Films that contain scandium, mean nearest-neighbour distance and surface energy

Values for mean nearest-neighbour distance and surface energy of 10 films that contain scandium come from PET-OMAD-S calculations run in UPET.

```
crystal          crystal structure    film  mean nearest-neighbour distance (Å)  surface energy (J/m²)
YSc5N6(100)                   C2/m  14.6 Å                                 2.15                    2.9
ScN(110)                 rock salt  12.8 Å                                 2.13                    2.9
Sc3In2N5(100)                 C2/m   9.3 Å                                 2.10                    2.8
Sc2InN3(001)                  Immm  19.4 Å                                 2.18                    2.7
ScHfRu2(110)                P4/mmm   4.6 Å                                 2.61                    2.1
ScSi(001)                     Cmcm   5.5 Å                                 2.57                    1.6
CaScTlN2(11-20)                R3m   6.8 Å                                 2.14                    1.3
ScZn3(0001)               P6_3/mmc   4.3 Å                                 2.68                    1.3
ScSb(001)                rock salt   8.8 Å                                 2.85                    0.6
ScSn3(0001)               P6_3/mmc   5.6 Å                                 3.12                    0.4
```

For the 5 entries that contain nitrogen, the surface energy averages 2.5 J/m². The remaining ones average 1.2 J/m². The surface energy and the mean nearest-neighbour distance tend to move in opposite directions: higher surface energy, smaller mean nearest-neighbour distance. An exception: ScHfRu2(110) has a higher surface energy than CaScTlN2(11-20) (2.1 J/m², 1.3 J/m²), and still its mean nearest-neighbour distance is larger (2.61 Å, 2.14 Å).